Table of degree of spin polarisation near the Fermi level and density of states near the Fermi level for crystals that contain iron

We calculated the degree of spin polarisation near the Fermi level and density of states near the Fermi level of 12 crystals that contain iron. The method was WC, and the program was FLEUR MaX-R8.1. Before these calculations, all structures had been relaxed with PBEsol. Unlike the other columns, the mean atomic mass follows directly from the formula.

| crystal | mean atomic mass (u) | degree of spin polarisation (%) | DOS within 0.2 eV of the Fermi level (states/eV per atom) |
|---|---|---|---|
| FeAu7 (Fm-3m) | 179.33 | 66.7 | 1.0 |
| FeAuPt2 (P4/mmm) | 160.74 | 64.1 | 1.0 |
| FeAu3 (C2/m) | 161.69 | 60.6 | 0.7 |
| Fe2CoPd5 (P4/mmm) | 87.84 | 54.2 | 0.7 |
| FeSi (P6_3/mmc) | 41.97 | 50.3 | 1.1 |
| FePt (P4/mmm) | 125.46 | 33.3 | 0.6 |
| MnFeCo (I4mm) | 56.57 | 30.7 | 1.2 |
| FePt3 (C2/m) | 160.27 | 21.4 | 1.1 |
| Fe2Ni (CdI2 type) | 56.79 | 18.8 | 1.2 |
| Fe3Sn (P6_3/mmc) | 71.56 | 10.2 | 0.6 |
| FeNiB (Fmmm) | 41.78 | 7.0 | 0.9 |
| SrFeCO2 (P4/mmm) | 37.49 | 1.0 | 0.4 |

The mean atomic mass and the degree of spin polarisation near the Fermi level tend to rise together. A higher mean atomic mass usually comes with a higher degree of spin polarisation near the Fermi level. Among the departures from this tendency is FePt3. Its mean atomic mass of 160.27 u exceeds the 41.97 u of FeSi, whereas its degree of spin polarisation near the Fermi level (21.4 %) is lower than the 50.3 % found for FeSi. The degree of spin polarisation near the Fermi level ranges from 1.0 % for SrFeCO2 to 66.7 % for FeAu7. The mean atomic mass is almost equal for FeAu3 (161.69 u) and FePt3 (160.27 u). The degree of spin polarisation near the Fermi level is not: 60.6 % for FeAu3, 21.4 % for FePt3.